For 6 films with (10-10) faces, the minimum direct gap, electron affinity and ionisation energy were obtained from PBE+D3(BJ) calculations carried out with Quantum ESPRESSO, and the results are collected in the following table. Before the calculations, the structures were relaxed with PBE.

```
crystal                             film  minimum direct gap (eV)  electron affinity (eV)  ionisation energy (eV)
Zn3Se2O(10-10)    10 Å, O at the surface                      0.9                    4.56                   5.483
ZnSe(10-10)      10 Å, Se at the surface                      1.6                    4.06                   5.703
Zn3TeSe2(10-10)  10 Å, Te at the surface                      1.1                    3.84                   4.926
Mg3Te2Se(10-10)  12 Å, Se at the surface                      2.4                    3.47                   5.824
MgTe(10-10)      12 Å, Te at the surface                      2.4                    3.38                   5.810
Mg3Te2S(10-10)    12 Å, S at the surface                      2.4                    3.38                   5.681
```

At the upper end of the range of ionisation energies stands Mg3Te2Se(10-10) with 5.824 eV, and at the lower end Zn3TeSe2(10-10) with 4.926 eV. As a rule, those crystals whose ionisation energy is higher also have a minimum direct gap that is larger. Not every crystal fits. Zn3Se2O(10-10) has a higher ionisation energy than Zn3TeSe2(10-10) (5.483 eV against 4.926 eV), but a smaller minimum direct gap (0.9 eV against 1.1 eV). Those 3 crystals in the table that contain zinc average 5.371 eV in ionisation energy, while the others average 5.772 eV.